**Computed band gaps of crystals of two elements**

The band gaps shown here were obtained from PBEsol+D3 calculations in PySCF for 15 crystals of two elements. For the geometry, structures that had previously been relaxed with PBE were used. The column with the mean atomic mass was added from the formulas and was not an output of the calculations.

```
crystal,mean atomic mass (u),band gap (eV)
HgTe (zinc blende),164,0.000
CdTe (zinc blende),120,0.449
CdS (zinc blende),72,0.874
ZnTe (zinc blende),96,1.008
InS (Pnnm),73,1.378
GaP (zinc blende),50,1.452
AlP (zinc blende),29,1.528
Ge3N4 (Fd-3m),39,1.908
Li2Te (antifluorite),47,2.894
KI (CsCl type),83,3.048
Si3N4 (Fd-3m),20,3.173
Li2Se (antifluorite),31,3.228
Li2S (antifluorite),15,3.638
Li2O (antifluorite),10,5.040
SiO2 (P4_12_12),20,5.878
```

SiO2 had the largest band gap of all the crystals, 5.878 eV, whereas the band gap of HgTe was the smallest, 0.000 eV. I found that a higher mean atomic mass usually went together with a smaller band gap.

An exception to this was KI: its mean atomic mass (83 u) was higher than that of GaP (50 u), but its band gap (3.048 eV) was larger than that of GaP (1.452 eV). The band gap decreased steadily along the series Li2O 5.040 eV, Li2S 3.638 eV, Li2Se 3.228 eV, Li2Te 2.894 eV, in which one element moved down its group. Splitting the table into the 4 crystals that contain lithium and the rest gave a mean band gap of 3.700 eV for the first group and 1.881 eV for the second.

As a rule, PBEsol+D3 gives band gaps that are smaller than those measured.